## Minimum optical phonon frequency, maximum zone-centre phonon frequency without LO shift and lattice parameter a for a set of crystals of space group P3m1 that contain arsenic

The minimum optical phonon frequency, maximum zone-centre phonon frequency without LO shift and lattice parameter a listed here for 6 crystals of space group P3m1 that contain arsenic are calculated values. We obtained them with PBE+D3(BJ) in the unnamed code. The mean atomic mass is included for reference. It follows from the formula and involves no calculation of the crystal.

| crystal | mean atomic mass (u) | min. optical phonon at Γ (cm⁻¹) | max. phonon at Γ, no LO shift (cm⁻¹) | a (Å) |
|---|---|---|---|---|
| TiAsCl | 53 | 139.31 | 318.5 | 3.4589 |
| LiAsO2 | 28 | 159.65 | 699.9 | 3.6233 |
| Cd2AsI | 107 | 26.89 | 207.4 | 4.4979 |
| Cd2AsCl | 84 | 27.62 | 207.6 | 4.4616 |
| Cd2AsBr | 95 | 27.37 | 195.1 | 4.4682 |
| Al2SbAs | 63 | 52.26 | 359.7 | 4.1626 |

- Cd2AsI has the largest lattice parameter a in the table, at 4.4979 Å. The smallest lattice parameter a belongs to TiAsCl, at 3.4589 Å.
- As a rule, the mean atomic mass is higher where the lattice parameter a is larger. This is a tendency, not a strict law.
- LiAsO2 and TiAsCl are an example where the tendency fails: the lattice parameter a of LiAsO2 is larger (3.6233 Å against 3.4589 Å), and still its mean atomic mass, 28 u, is lower than the 53 u found for TiAsCl.
- Moving one element down a group of the periodic table while keeping the rest fixed gives Cd2AsCl 4.4616 Å, Cd2AsBr 4.4682 Å, Cd2AsI 4.4979 Å. The lattice parameter a grows at every step.